For 12 crystals that contain palladium, volume per atom, formation energy and density were calculated with VASP at the N12 level, and the results are collected below.

```
crystal     structure  volume per atom (Å³)  formation energy (eV/atom)  density (g/cm³)
InNiCuPd         Pmmm                  14.1                       −0.27            10.11
NiCuPdSb         Pmmm                  14.2                       −0.29            10.26
TiNbPd14         Cmmm                  14.9                       −0.33            11.38
NiCuPdSn         Pmmm                  14.1                       −0.35            10.21
InCuPd2        I4/mmm                  15.2                       −0.46            10.69
SrPdGe3          I4mm                  20.0                       −0.54             6.83
Co3PdSi3Ge         R3                  11.8                       −0.66             7.72
BaPdS3       P6_3/mmc                  22.3                       −0.81             5.06
BaPdSe3      P6_3/mmc                  25.1                       −0.82             6.36
CaPdTe         I4_1md                  24.3                       −0.91             6.23
SrPdTe         I4_1md                  26.4                       −1.00             6.74
BaPdTe         I4_1md                  28.6                       −1.10             7.19
```

Among these crystals, BaPdTe has the largest volume per atom (28.6 Å³) and Co3PdSi3Ge the smallest (11.8 Å³). Where the formation energy is higher, the volume per atom is usually smaller. For TiNbPd14 and Co3PdSi3Ge, things go the other way: TiNbPd14 leads in formation energy with −0.33 eV/atom against −0.66 eV/atom, but its volume per atom is larger, at 14.9 Å³ compared with 11.8 Å³. On average, the volume per atom comes to 26.4 Å³ for the 3 crystals that contain tellurium, against 16.9 Å³ for the rest. Going down the group in CaPdTe 24.3 Å³, SrPdTe 26.4 Å³, BaPdTe 28.6 Å³, the volume per atom increases every time.